# Survey of elastic constant C11, minimum direct gap, bulk modulus and effective hole mass across crystals that contain gallium

Listed below are the elastic constant C11, minimum direct gap, bulk modulus and effective hole mass of 6 crystals that contain gallium, as obtained from calculations at the vdW-DF-C09 level with SIESTA.

```
crystal,C11 (GPa),minimum direct gap (eV),bulk modulus (GPa),hole mass (mₑ)
GaP (wurtzite),153.57,1.27,78.81,0.24
GaBP2 (R3m),209.15,1.20,108.77,0.27
GaBP2 (P3m1),208.34,0.99,106.18,0.32
AlGaSe5 (I-4),64.70,1.71,31.04,0.52
LuGaO3 (cubic perovskite),361.00,3.74,197.69,0.77
YGaO3 (cubic perovskite),358.20,3.41,194.06,0.77
```

The bulk modulus and the elastic constant C11 place the crystals in the same sequence, with no deviations. Of all entries, LuGaO3 has the highest bulk modulus and AlGaSe5 the lowest bulk modulus, at 197.69 GPa and 31.04 GPa respectively.